This table collects calculated values for 6 crystals of space group Pm. The properties shown are maximum zone-centre phonon frequency without LO shift, minimum optical phonon frequency and volume per atom, and every value comes from PBEsol calculations in VASP 6.6.1.

```
crystal      max. phonon at Γ, no LO shift (cm⁻¹)  min. optical phonon at Γ (cm⁻¹)  volume per atom (Å³)
Al2B2PN3                                    925.7                              187                   9.7
Si5GeN8                                    1031.4                              151                  10.8
Mg4CdPdAs4                                  290.4                               41                  20.4
Al7GaP8                                     433.6                               89                  20.4
Mg4CdHgAs4                                  274.7                               20                  21.4
Al3GaSb2As2                                 347.2                               48                  25.9
```

The volume per atom spans a range from 9.7 Å³ for Al2B2PN3 up to 25.9 Å³ for Al3GaSb2As2. These are the smallest and largest values in the table. As a rule, crystals with a higher minimum optical phonon frequency have a smaller volume per atom, though the rule does not hold in every case. One exception is given by Al3GaSb2As2 and Mg4CdPdAs4, with values of minimum optical phonon frequency of 48 cm⁻¹ and 41 cm⁻¹ and values of volume per atom of 25.9 Å³ and 20.4 Å³. Here the crystal with the higher minimum optical phonon frequency, Al3GaSb2As2, has the larger volume per atom. If we pick out the 3 crystals that contain arsenic, their mean volume per atom comes to 22.6 Å³. The others have a mean volume per atom of 13.6 Å³.